# Point defects in crystals that contain indium: maximum gap near the Fermi level and maximum atomic spin moment

This page collects calculated maximum gap near the Fermi level and maximum atomic spin moment for 6 point defects in crystals that contain indium. The calculations were carried out in VASP at the PBE+D4 level. All structures had been relaxed beforehand, with PBE.

```
crystal,crystal structure,defect,max. gap near the Fermi level (eV),max. spin moment of an atom (μB)
InAgO2,R-3m,"Ag-on-In antisite, cell of 28 atoms",0.288,0.60
AlInO3,Imma,16.7% N,0.654,0.54
InAlN2,R3m,"Al vacancy, cell of 27 atoms",0.603,0.40
InGaZnO4,R3m,"N-doped, cell of 28 atoms",0.786,0.39
LuGaIn2O6,R3,"Ga vacancy, cell of 39 atoms",1.879,0.33
In2TeSe,–,"25% P, sheet",0.788,0.19
```

In general, the maximum gap near the Fermi level is smaller where the maximum atomic spin moment is larger. This does not hold for every pair. AlInO3 with 16.7% N has a larger maximum atomic spin moment than the Al vacancy in InAlN2 (0.54 μB against 0.40 μB), but a larger maximum gap near the Fermi level (0.654 eV against 0.603 eV). The maximum atomic spin moment of the Ag-on-In antisite in InAgO2, 0.60 μB, is the largest value in the table. At the other end, 0.19 μB is obtained for In2TeSe with 25% P.